# Maximum zone-centre phonon frequency without LO shift, lattice parameter a, effective hole mass and density of crystals of space group Cmmm that contain oxygen

For 6 crystals of space group Cmmm that contain oxygen, the maximum zone-centre phonon frequency without LO shift, lattice parameter a, effective hole mass and density were calculated with PBE. The calculations were done in SIESTA. The table shows the results.

| crystal | max. phonon at Γ, no LO shift (cm⁻¹) | a (Å) | hole mass (mₑ) | density (g/cm³) |
|---|---|---|---|---|
| SnSiO4 | 798.8 | 6.35 | 1.50 | 5.589 |
| NbAlO4 | 806.4 | 6.44 | 1.71 | 4.791 |
| NbGaO4 | 775.0 | 6.56 | 1.85 | 5.511 |
| HfGeO4 | 769.1 | 6.59 | 1.70 | 7.616 |
| ScNbO4 | 778.4 | 6.70 | 2.14 | 4.608 |
| NbTlO4 | 715.0 | 7.04 | 2.44 | 7.221 |

When the lattice parameter a is larger, the effective hole mass is usually larger too. One exception can be seen when HfGeO4 is compared with NbAlO4. HfGeO4 has the larger lattice parameter a, 6.59 Å against 6.44 Å. But its effective hole mass is smaller, 1.70 mₑ against 1.71 mₑ. The largest effective hole mass in the table belongs to NbTlO4 (2.44 mₑ). The smallest effective hole mass belongs to SnSiO4 (1.50 mₑ).